Calculated formation energy and density for crystals that contain phosphorus

In this exercise we look at 11 crystals that contain phosphorus. For each one, the formation energy and density were calculated with PET-MAD-S 1.6+D3(BJ), using UPET 0.3.1.

```
crystal	formation energy (eV/atom)	density (g/cm³)
Ga2InP3 (P3m1)	-0.42	4.424
K5AuAsP (P6_3mc)	-0.56	3.196
AlIn3SbAsP2 (Pmm2)	-0.35	4.930
BeAl2P2S (P-6m2)	-0.40	2.365
Al3As2P (Cm)	-0.63	3.326
GaInP2 (P3m1)	-0.39	4.523
In7P6N (Imm2)	-0.28	5.031
MoGeP2F4 (Amm2)	-1.22	3.066
Sn2AsP (R3m)	-0.01	4.528
Al2AsP (R3m)	-0.65	3.104
Ga6In6Sb9As2P (P1)	-0.24	5.599
```

The highest formation energy in the table belongs to Sn2AsP (-0.01 eV/atom). The lowest belongs to MoGeP2F4 (-1.22 eV/atom). In most rows, the density is higher when the formation energy is higher. This is a tendency rather than a strict rule. An exception appears with BeAl2P2S and Al3As2P. Although BeAl2P2S has the higher formation energy (-0.40 eV/atom against -0.63 eV/atom), its density of 2.365 g/cm³ is lower than the 3.326 g/cm³ of Al3As2P.